# Computed mean nearest-neighbour distance, formation energy and minimum direct gap of crystals that contain titanium

r2SCAN calculations with the unnamed plane-wave code were performed for 13 crystals that contain titanium, and the resulting mean nearest-neighbour distance, formation energy and minimum direct gap are given in the table. Mean atomic masses were obtained from the formulae rather than from the calculations.

```
crystal,structure,mean atomic mass (u),mean nearest-neighbour distance (Å),formation energy (eV/atom),minimum direct gap (eV)
TiO2,P3_221,26.62,1.808,-3.19,3.989
Sr4TiSnO8,C2/m,46.07,2.114,-2.99,3.667
ZrTiO4,Pnc2,33.85,1.910,-3.51,3.599
Sr2HfTiO6,I4/m,49.76,2.106,-3.54,3.201
TiO2,P4_2/nmc,26.62,1.885,-3.21,2.967
ZrTiO4,P-4m2,33.85,1.982,-3.41,2.850
HfTiO4,Cmmm,48.39,1.986,-3.51,2.650
HfTi2Pb3O9,Cmmm,69.32,2.092,-2.59,2.503
HfTiSn2O6,I4mm,55.98,1.993,-2.54,2.485
Ti2Sn3O10,P4_2/mnm,40.79,1.986,-2.43,2.265
TiO2,fluorite,26.62,2.076,-3.05,2.205
HfTi2Pb3O9,P4/mmm,69.32,2.133,-2.57,1.952
TiSi5C6,P3m1,21.70,1.899,-0.31,1.734
```

Among the crystals listed, TiO2 (P3_221) exhibits the largest minimum direct gap, at 3.989 eV, while TiSi5C6 exhibits the smallest, at 1.734 eV. A larger minimum direct gap is generally accompanied by a lower formation energy, although the trend is not strict.

One counterexample is found in Sr4TiSnO8, whose minimum direct gap is larger than that of HfTiO4 (3.667 eV against 2.650 eV) while its formation energy is higher (-2.99 eV/atom against -3.51 eV/atom). A similar exception is presented by TiO2 (P3_221) and Sr2HfTiO6. For TiO2 (P3_221), a larger minimum direct gap was calculated (3.989 eV, compared with 3.201 eV for Sr2HfTiO6), but the formation energy obtained for TiO2 (P3_221) (-3.19 eV/atom) is higher than that of Sr2HfTiO6, which amounts to -3.54 eV/atom.